**Results for crystals with the wurtzite structure: lattice parameter c and shear modulus**

The table lists the lattice parameter c and shear modulus of 10 crystals with the wurtzite structure, calculated with r2SCAN+D3(BJ) in GPAW 26.7.0.

| crystal | c (Å) | shear modulus (GPa) |
|---|---|---|
| GaAs | 6.5699 | 47.0 |
| BP | 5.2776 | 176.9 |
| AlAs | 6.5661 | 43.6 |
| AlN | 4.9689 | 132.7 |
| AlP | 6.3310 | 49.9 |
| CdSe | 7.0359 | 14.4 |
| CdS | 6.7300 | 16.3 |
| ZnSe | 6.5205 | 30.3 |
| InP | 6.8067 | 34.2 |
| GaP | 6.3402 | 55.8 |

The highest shear modulus in the table belongs to BP (176.9 GPa), the lowest to CdSe (14.4 GPa). In this table, the lattice parameter c tends to fall as the shear modulus rises. Compare GaAs and ZnSe: the shear modulus is 47.0 GPa for GaAs and 30.3 GPa for ZnSe, yet the lattice parameter c of GaAs, 6.5699 Å, is larger than that of ZnSe, 6.5205 Å. Replacing one element by the next in its group does not move the shear modulus in one direction: BP 176.9 GPa, AlP 49.9 GPa, GaP 55.8 GPa, InP 34.2 GPa.